Calculated elastic constant C11 and volume per atom for crystals of space group P3m1

So what's in the table: 8 crystals of space group P3m1, with elastic constant C11 and volume per atom for each, worked out using SevenNet-l3i5 in SevenNet.

```
crystal      C11 (GPa)  volume per atom (Å³)
BaTiSe3           59.8                27.542
MgZnSe2           71.6                25.381
NaAlS2            53.7                24.246
GaB2SbP2         147.1                16.408
Al5Ni2Cu2Pt      191.0                14.418
InAlN2           246.5                13.298
ZnSiN2           295.8                10.785
BeCu3O4          174.2                10.266
```

The range of volume per atom runs from 10.266 Å³ for BeCu3O4 up to 27.542 Å³ for BaTiSe3. Volume per atom and elastic constant C11 mostly pull in opposite directions in this table. One exception is InAlN2 against BeCu3O4: InAlN2 has the larger volume per atom (13.298 Å³ versus 10.266 Å³), but its elastic constant C11 is higher, 246.5 GPa versus 174.2 GPa.